### Table of maximum atomic spin moment and maximum gap near the Fermi level for point defects in crystals that contain aluminium

Below are maximum atomic spin moment and maximum gap near the Fermi level for 10 point defects in crystals that contain aluminium. Every value comes from PBE calculations done in SIESTA 5.4.2.

| crystal | crystal structure | defect | max. spin moment of an atom (μB) | max. gap near the Fermi level (eV) |
|---|---|---|---|---|
| Ta3Al3N8 | R-3m | C-doped, cell of 28 atoms | 0.49 | 0.270 |
| Al5GaAsP5 | Pmm2 | P-on-Al antisite (next to 1 As and 3 P), cell of 24 atoms | 0.01 | 0.535 |
| AlGa2N3 | P6_3mc | Al vacancy, cell of 47 atoms | 0.73 | 0.862 |
| Li2VAlO4 | P2/m | V vacancy, cell of 31 atoms | 1.22 | 1.524 |
| BaAl4PbTe8 | P422 | Al vacancy (site 1 of 2), cell of 27 atoms | 0.19 | 1.572 |
| ZnAlGaO4 | R3m | 25% N | 0.73 | 1.723 |
| AlInO3 | C2/m | Al vacancy, cell of 29 atoms | 0.72 | 1.842 |
| ScAlN2 | P3m1 | C-doped, cell of 36 atoms | 0.50 | 2.478 |
| Al5GaN6 | P31m | C-doped, cell of 36 atoms | 0.52 | 2.971 |
| AlN | P6_3/mmc | C-doped, cell of 32 atoms | 0.33 | 3.113 |

Across these crystals, maximum atomic spin moment and maximum gap near the Fermi level do not follow each other in any evident way. Range of maximum atomic spin moment: from 0.01 μB for the P-on-Al antisite in Al5GaAsP5 up to 1.22 μB for the V vacancy in Li2VAlO4. Those that contain oxygen, 3 in number, average a maximum atomic spin moment of 0.89 μB. For the other crystals the mean is 0.40 μB.